Comparing density of states near the Fermi level, distance to the site's neighbours and change in volume per atom in point defects in crystals that contain hafnium

We calculated the density of states near the Fermi level, distance to the site's neighbours and change in volume per atom of 13 point defects in crystals that contain hafnium with PBEsol, using VASP 6.6.1. The results are shown in the table below.

```
crystal     crystal structure                      defect  DOS within 0.4 eV of the Fermi level (states/eV per atom)  mean distance to neighbours (Å)  change in volume (%)
HfN               zinc blende   O-doped, cell of 32 atoms                                                       0.34                           2.1368                 −0.03
HfTiC2                 P4/mmm   W-doped, cell of 32 atoms                                                       0.20                           2.2094                 −0.19
Hf2CO                    R-3m                       25% N                                                       0.27                           2.2222                 −1.07
Zr4HfN5                  R-3m                    8.33% Sn                                                       0.31                           2.2731                  1.04
Hf4CN3                   C2/m                    12.5% Zr                                                       0.27                           2.2880                  0.55
Hf4C3N                   R-3m   O-doped, cell of 32 atoms                                                       0.20                           2.3286                 −0.52
HfCoNiSi2               I-4m2                    11.1% Au                                                       0.62                           2.3946                  1.59
HfCo2Si2               I4/mmm                      25% In                                                       0.64                           2.4493                  8.54
HfTiSi4                  Amm2                       5% Ga                                                       0.25                           2.6568                  0.42
Hf4Co7Ge6               Im-3m                      25% Ti                                                       0.51                           2.7202                 −1.65
HfTiSi2Ge2               F222                      25% Sc                                                       0.37                           2.8342                  1.65
HfZn2             cubic Laves                    12.5% Ta                                                       0.89                           2.9950                 −1.19
Zr3Hf2Al                  R32  Sc-doped, cell of 24 atoms                                                       0.96                           3.1427                  0.24
```

Comparing any two crystals in the table, the one with the larger distance to the site's neighbours will usually have the higher density of states near the Fermi level too. This is a general pattern rather than a rule without exceptions. O-doped Hf4C3N does not follow this pattern. Its distance to the site's neighbours of 2.3286 Å is larger than the 2.1368 Å of O-doped HfN, yet its density of states near the Fermi level, 0.20 states/eV per atom, is lower than that of O-doped HfN (0.34 states/eV per atom). We find another exception in HfTiSi4 with 5% Ga and Zr4HfN5 with 8.33% Sn. Although the distance to the site's neighbours is larger for HfTiSi4 with 5% Ga (2.6568 Å) than for Zr4HfN5 with 8.33% Sn (2.2731 Å), the density of states near the Fermi level of HfTiSi4 with 5% Ga, 0.25 states/eV per atom, is lower than that of Zr4HfN5 with 8.33% Sn, which is 0.31 states/eV per atom. The 4 crystals that contain carbon have a mean density of states near the Fermi level of 0.24 states/eV per atom, while the rest have a mean of 0.54 states/eV per atom.